The table below lists the transverse speed of sound, Young's modulus and volume per atom of 14 crystals of two elements, calculated with SevenNet-l3i5+D3(BJ) in SevenNet.

| crystal | structure | transverse speed of sound (km/s) | Young's modulus (GPa) | volume per atom (Å³) |
|---|---|---|---|---|
| SiO2 | rutile | 6.528 | 445.64 | 7.9 |
| ZrO2 | P4_2/nmc | 3.227 | 165.65 | 11.5 |
| SrO | rock salt | 3.387 | 141.10 | 17.2 |
| ZnO | wurtzite | 2.586 | 102.33 | 12.2 |
| SiO2 | P3_221 | 3.976 | 91.22 | 12.6 |
| AlAs | zinc blende | 2.835 | 78.82 | 22.8 |
| ZnO | P4_2/mnm | 2.303 | 78.60 | 12.7 |
| AlAs | wurtzite | 2.827 | 78.52 | 22.8 |
| ZnS | P6_3mc | 2.653 | 77.63 | 19.5 |
| SrSe | rock salt | 2.218 | 58.43 | 30.1 |
| Sc2Te3 | R-3m | 1.752 | 42.79 | 28.1 |
| CdS | P6_3mc | 1.625 | 35.08 | 25.3 |
| CdTe | wurtzite | 1.340 | 28.40 | 34.8 |
| As2O3 | Fd-3m | 1.554 | 22.10 | 16.8 |

The Young's modulus and the volume per atom largely move against each other, and a smaller volume per atom is found mostly among the crystals whose Young's modulus is higher. Not every pair follows it, however. For SrSe the Young's modulus is 58.43 GPa and for As2O3 it is 22.10 GPa, so SrSe has the higher Young's modulus, but its volume per atom of 30.1 Å³ is larger than the 16.8 Å³ found for As2O3. The 7 crystals that contain oxygen have a mean volume per atom of 13.0 Å³, while the remaining ones average 26.2 Å³.